## Films with (110) faces compared by band gap, ionisation energy and electron affinity

The table below lists the band gap, ionisation energy and electron affinity of 9 films with (110) faces, as calculated with LDA in Quantum ESPRESSO. The crystal structures had been relaxed beforehand with r2SCAN.

| crystal | crystal structure | film | band gap (eV) | ionisation energy (eV) | electron affinity (eV) |
|---|---|---|---|---|---|
| SnO2(110) | rutile | 13.5 Å | 0.886 | 7.84 | 6.95 |
| GeO2(110) | I-42d | 9.0 Å | 2.266 | 8.37 | 6.10 |
| BP(110) | zinc blende | 19.2 Å | 0.267 | 5.67 | 5.40 |
| SiO2(110) | C222_1 | 13.1 Å | 2.022 | 7.15 | 5.12 |
| LaVO4(110) | I4_1/amd | 10.5 Å | 2.841 | 7.41 | 4.57 |
| CdSe(110) | zinc blende | 6.6 Å | 1.311 | 5.84 | 4.53 |
| In2SbAs(110) | I-42d | 11.2 Å | 0.480 | 4.88 | 4.40 |
| MgTe2(110) | Pa-3 | 12.4 Å | 0.886 | 5.01 | 4.12 |
| Na2PtH6(110) | Fm-3m | 5.1 Å | 3.947 | 6.22 | 2.27 |

SnO2(110) stands at the upper end of the range, with an electron affinity of 6.95 eV, and Na2PtH6(110) at the lower end, with 2.27 eV. The table shows a broad tendency for the electron affinity to follow the ionisation energy: where the ionisation energy is higher, the electron affinity is usually larger too. LaVO4(110) departs from this trend. Its ionisation energy is higher than that of BP(110) (7.41 eV against 5.67 eV), yet its electron affinity is smaller (4.57 eV against 5.40 eV). Another such case is that of Na2PtH6(110) and In2SbAs(110). The ionisation energy of Na2PtH6(110), 6.22 eV, is higher than that of In2SbAs(110), 4.88 eV, whereas the electron affinity of Na2PtH6(110) (2.27 eV) is smaller than that of In2SbAs(110) (4.40 eV). The mean electron affinity is 5.69 eV among the 4 crystals that contain oxygen and 4.14 eV among those that do not.